### Comparing films that contain oxygen by mean nearest-neighbour distance and surface energy

Here we look at 8 films that contain oxygen. For each one, the table gives the mean nearest-neighbour distance and surface energy as calculated with SevenNet-l3i5 using SevenNet.

```
crystal,crystal structure,film,mean nearest-neighbour distance (Å),surface energy (J/m²)
Cs2O(11-20),R-3m,6.2 Å,2.652,0.2
CdO(001),rock salt,16.7 Å,2.376,0.5
ZnSnO3(0001),R-3,9.4 Å,2.004,0.3
MgO(10-10),wurtzite,17.2 Å,1.965,1.2
Ta2O5(010),Cmmm,6.5 Å,1.941,0.7
CuO(101),P4_2/mmc,5.1 Å,1.839,0.5
SiGeO4(110),C222_1,15.2 Å,1.652,0.9
SiO2(001),P4_12_12,12.4 Å,1.605,1.9
```

Looking down the column, Cs2O(11-20) has the largest mean nearest-neighbour distance in the table (2.652 Å), while SiO2(001) has the smallest (1.605 Å). One trend stands out: when the surface energy is higher, the mean nearest-neighbour distance is in most cases smaller. Not every pair follows it. Compare MgO(10-10) and CuO(101): the surface energy of MgO(10-10) is 1.2 J/m², that of CuO(101) is 0.5 J/m², but for the mean nearest-neighbour distance we find 1.965 Å for MgO(10-10) and 1.839 Å for CuO(101), so the mean nearest-neighbour distance of MgO(10-10) is larger.